### Calculated band gaps for crystals of space group P3m1 that contain selenium

The following table covers 9 crystals of space group P3m1 that contain selenium and gives their band gaps as calculated with r2SCAN+D3(BJ) in GPAW. These calculations use structures previously relaxed with PBE+D3(BJ). The mean atomic mass column reflects the formula of each crystal, not a computed value.

```
crystal	band gap (eV)	mean atomic mass (u)
Al4SeS3	1.60	35.38
Ga4SeS3	1.70	56.76
Ga2SeS	1.57	62.62
Sn4SeS7	1.08	64.85
Ga6In2Se5S3	1.20	71.19
Ga4In4Se5S3	0.98	76.83
In4SeS3	1.06	79.30
GaIn5Se5S	0.65	89.23
GaIn3TeSe3	0.40	97.34
```

The band gap ranges from 0.40 eV for GaIn3TeSe3 up to 1.70 eV for Ga4SeS3. In general, where the mean atomic mass is higher, the band gap is smaller. Ga4SeS3 and Al4SeS3 go the other way. Ga4SeS3 has the higher mean atomic mass, 56.76 u against 35.38 u, and still its band gap is larger, 1.70 eV against 1.60 eV. The 5 crystals that contain indium have a mean band gap of 0.86 eV, the others 1.49 eV.

These calculations do not establish that every crystal here can be made. Some exist only on paper.